For 9 films with (110) faces, ionisation energy, band gap and electron affinity were calculated with PBE in SIESTA 5.4.2 and are given in the table. The crystal structures had been relaxed with r2SCAN beforehand.

```
crystal        crystal structure    film  ionisation energy (eV)  band gap (eV)  electron affinity (eV)
GeO2(110)                 rutile   6.3 Å                   7.886          1.942                     5.9
Cs2PtBr6(110)              Fm-3m  11.7 Å                   6.115          1.200                     4.9
Al2AsP(110)               Pmn2_1   6.8 Å                   5.427          1.788                     3.6
MgO(110)             zinc blende  16.3 Å                   5.239          2.987                     2.3
AlAs(110)            zinc blende  14.1 Å                   5.211          0.911                     4.3
Ba2YNbO6(110)              Fm-3m  12.0 Å                   4.946          2.830                     2.1
GaSb(110)            zinc blende  11.0 Å                   4.380          0.551                     3.8
ZrCoSb(110)         half-Heusler   4.3 Å                   3.601          0.165                     3.4
YN(110)                rock salt  10.3 Å                   2.456          0.542                     1.9
```

The largest band gap was found for MgO(110), at 2.987 eV. The smallest band gap was that of ZrCoSb(110), at 0.165 eV. On the whole, a higher ionisation energy went with a larger band gap in this table. Cs2PtBr6(110) and Ba2YNbO6(110) did not fit the tendency. Cs2PtBr6(110) had the higher ionisation energy, 6.115 eV against 4.946 eV, and still the smaller band gap, 1.200 eV against 2.830 eV. Another exception was found for GeO2(110) and MgO(110). The ionisation energy of GeO2(110) was higher (7.886 eV against 5.239 eV for MgO(110)), but its band gap of 1.942 eV was smaller than the 2.987 eV of MgO(110).